The table below lists the defect formation energy and outward shift of the neighbours of 9 point defects in crystals that contain gallium. All values were calculated with PBEsol in VASP.

```json
[
  {"crystal": "KGa3", "crystal structure": "I-4m2", "defect": "K vacancy (16-fold site), cell of 23 atoms", "defect formation energy (eV)": 0.87, "mean outward shift of neighbours (Å)": -0.07},
  {"crystal": "GaInBAs3", "crystal structure": "P3m1", "defect": "In vacancy, cell of 23 atoms", "defect formation energy (eV)": 1.30, "mean outward shift of neighbours (Å)": -0.43},
  {"crystal": "GaInCu2O4", "crystal structure": "P-3m1", "defect": "Cu vacancy, cell of 31 atoms", "defect formation energy (eV)": 1.18, "mean outward shift of neighbours (Å)": 0.07},
  {"crystal": "Ga4Sb2AsP", "crystal structure": "P3m1", "defect": "As-on-Sb antisite (site 2 of 2), cell of 32 atoms", "defect formation energy (eV)": -0.46, "mean outward shift of neighbours (Å)": -0.12},
  {"crystal": "ScGaO3", "crystal structure": "R32", "defect": "Ga-on-Sc antisite, cell of 40 atoms", "defect formation energy (eV)": 4.07, "mean outward shift of neighbours (Å)": -0.07},
  {"crystal": "Al2GaIn3N6", "crystal structure": "P3m1", "defect": "Al-on-In antisite (site 2 of 3), cell of 36 atoms", "defect formation energy (eV)": -3.24, "mean outward shift of neighbours (Å)": -0.21},
  {"crystal": "AlGaInN3", "crystal structure": "P3m1", "defect": "Ga vacancy (site 1 of 2), cell of 35 atoms", "defect formation energy (eV)": 7.36, "mean outward shift of neighbours (Å)": 0.29},
  {"crystal": "Al2GaAs3", "crystal structure": "P3m1", "defect": "As-on-Ga antisite, cell of 24 atoms", "defect formation energy (eV)": 1.95, "mean outward shift of neighbours (Å)": 0.12},
  {"crystal": "AlGa3P4", "crystal structure": "Pmm2", "defect": "Al-on-P antisite (next to 4 Ga), cell of 32 atoms", "defect formation energy (eV)": 3.25, "mean outward shift of neighbours (Å)": 0.10}
]
```

The defect formation energy ranges from −3.24 eV for the Al-on-In antisite in Al2GaIn3N6 to 7.36 eV for the Ga vacancy in AlGaInN3. The table shows a tendency for the outward shift of the neighbours to grow as the defect formation energy grows. The tendency does not hold for the In vacancy in GaInBAs3 and the K vacancy in KGa3. Of the two, the In vacancy in GaInBAs3 has the higher defect formation energy, at 1.30 eV compared with 0.87 eV. Its outward shift of the neighbours, however, is smaller: −0.43 Å compared with −0.07 Å. The Ga-on-Sc antisite in ScGaO3 and the As-on-Ga antisite in Al2GaAs3 likewise do not follow the tendency. With 4.07 eV, the Ga-on-Sc antisite in ScGaO3 has a higher defect formation energy than the As-on-Ga antisite in Al2GaAs3, which reaches 1.95 eV. The outward shift of the neighbours of the Ga-on-Sc antisite in ScGaO3 is nonetheless smaller, at −0.07 Å against 0.12 Å.